This page collects the calculated Debye temperature, elastic constant C11 and elastic constant C33 of 11 crystals of three elements, obtained with PET-OMAD-S in UPET 0.3.1.

| crystal | elastic Debye temperature (K) | C11 (GPa) | C33 (GPa) |
|---|---|---|---|
| TaSiC2 (R3m) | 484 | 361.06 | 387.3 |
| Ga3InN4 (I4/mmm) | 604 | 301.18 | 335.8 |
| ZrTaGe2 (R-3m) | 311 | 212.24 | 172.6 |
| GaAl3As4 (P-4m2) | 349 | 123.18 | 98.5 |
| MgSiSe3 (R-3) | 315 | 121.97 | 104.4 |
| GeSnSe2 (P4/mmm) | 244 | 97.39 | 150.6 |
| ZnSiSb2 (I-42d) | 267 | 79.03 | 77.8 |
| ZnGa2S4 (I-4) | 340 | 68.78 | 78.2 |
| BaMgGa3 (I-4m2) | 260 | 67.03 | 69.8 |
| ZnHg5Te6 (P31m) | 139 | 61.20 | 76.3 |
| RbMgBi (P4/nmm) | 150 | 38.34 | 26.0 |

A higher Debye temperature tends to go with a higher elastic constant C11. ZnGa2S4 and ZrTaGe2 are an exception. With 340 K against 311 K, ZnGa2S4 has the higher Debye temperature, yet its elastic constant C11 of 68.78 GPa is lower than the 212.24 GPa of ZrTaGe2. Ga3InN4 has the highest Debye temperature in the table, 604 K, and ZnHg5Te6 the lowest Debye temperature, 139 K.